**Defect formation energy and maximum shift of a host atom for point defects in crystals that contain zinc**

For 17 point defects in crystals that contain zinc I ran r2SCAN calculations in VASP. The table gives the resulting defect formation energy and maximum shift of a host atom.

```
crystal     crystal structure                                                defect  defect formation energy (eV)  max. shift of a host atom (Å)
LiZn3                P6_3/mmc                   Zn-on-Li antisite, cell of 24 atoms                         -0.13                           0.04
TiZn                CsCl type                   Zn-on-Ti antisite, cell of 32 atoms                          0.19                           0.04
MgZnAg6                P4/mmm  Ag vacancy (next to 8 Ag and 4 Zn), cell of 31 atoms                          0.64                           0.07
ZnPt3O6                  Cmmm                      H interstitial, cell of 31 atoms                          0.54                           0.08
MgZn2Se3                 P3m1                          Mg vacancy, cell of 23 atoms                          5.15                           0.11
Zn4TeSe3                P-43m                   Se-on-Te antisite, cell of 32 atoms                         -0.68                           0.13
Mg3ZnO4                 Pm-3m                          Mg vacancy, cell of 31 atoms                          8.12                           0.13
Mg3Zn3SeS5               P3m1            Zn vacancy (next to 4 S), cell of 35 atoms                          4.66                           0.15
ZnHgSe2                   R3m                   Hg-on-Zn antisite, cell of 28 atoms                          1.10                           0.18
MgZn2O3                  P3m1            Zn vacancy (site 4 of 4), cell of 35 atoms                          6.10                           0.25
Ba2ZnN2                I4/mmm                     Li interstitial, cell of 26 atoms                          0.77                           0.27
Zn3Cd3SeS5                 Cm            Zn vacancy (site 1 of 3), cell of 23 atoms                          3.98                           0.37
ZnGeN2                    R3m                          Ge vacancy, cell of 27 atoms                          4.60                           0.43
Zn2CdTe3                 P3m1                      F interstitial, cell of 25 atoms                         -2.03                           0.61
Zn2SeS                  P-4m2                          Se vacancy, cell of 31 atoms                          3.82                           0.70
Zn3Te2Se                 P3m1                     Se interstitial, cell of 25 atoms                          1.82                           1.36
Na2TaZnO4               P-6m2                          Ta vacancy, cell of 31 atoms                          3.49                           1.40
```

Mean maximum shift of a host atom: 0.70 Å for the 3 crystals that contain tellurium, 0.30 Å for the rest. There is no obvious link between the maximum shift of a host atom and the defect formation energy in these data. I treat the defects as neutral and take the pure elements as the source and sink of atoms.